The minimum direct gap and ionisation energy given here for 15 films with (100) faces that contain oxygen were calculated, with PBE as the method and CP2K as the code. We did not relax the structures with the same method: that step was done with PBEsol.

| crystal | crystal structure | film | minimum direct gap (eV) | ionisation energy (eV) |
|---|---|---|---|---|
| RbAuO2(100) | Cmcm | 4.7 Å | 1.8 | 3.15 |
| RbTlO(100) | P4/nmm | 5.1 Å | 1.5 | 3.59 |
| Mg3Zn2O5(100) | C2/m | 17.3 Å | 0.2 | 4.13 |
| ZrO2(100) | P4_2/nmc | 5.4 Å | 2.6 | 4.80 |
| SrCaTi2O6(100) | I-42m | 5.4 Å | 3.3 | 5.68 |
| MgSiO3(100) | Pnma | 4.9 Å | 3.3 | 5.98 |
| SrTiO3(100) | I4/mcm | 11.0 Å | 2.6 | 6.24 |
| ScTaO4(100) | Cmmm | 13.3 Å | 1.6 | 6.73 |
| YTaO4(100) | P2_1 | 15.3 Å | 2.9 | 6.82 |
| Ga2O3(100) | C2/m | 6.0 Å | 2.3 | 7.02 |
| Al2O3(100) | C2/m | 17.2 Å | 4.6 | 7.04 |
| HfTiO4(100) | P2_1 | 9.7 Å | 2.4 | 7.30 |
| TiO2(100) | P2_1/c | 9.4 Å | 2.4 | 7.60 |
| HfGeO4(100) | Cmmm | 6.5 Å | 1.6 | 8.17 |
| WO3(100) | P4/ncc | 10.5 Å | 1.5 | 8.67 |

We see no clear connection between the ionisation energy and the minimum direct gap among these crystals. Al2O3(100) has the largest minimum direct gap in the table, 4.6 eV, and Mg3Zn2O5(100) the smallest, 0.2 eV. Compare Ga2O3(100) (ionisation energy 7.02 eV, minimum direct gap 2.3 eV) with Al2O3(100) (ionisation energy 7.04 eV, minimum direct gap 4.6 eV): close in the first, clearly apart in the second.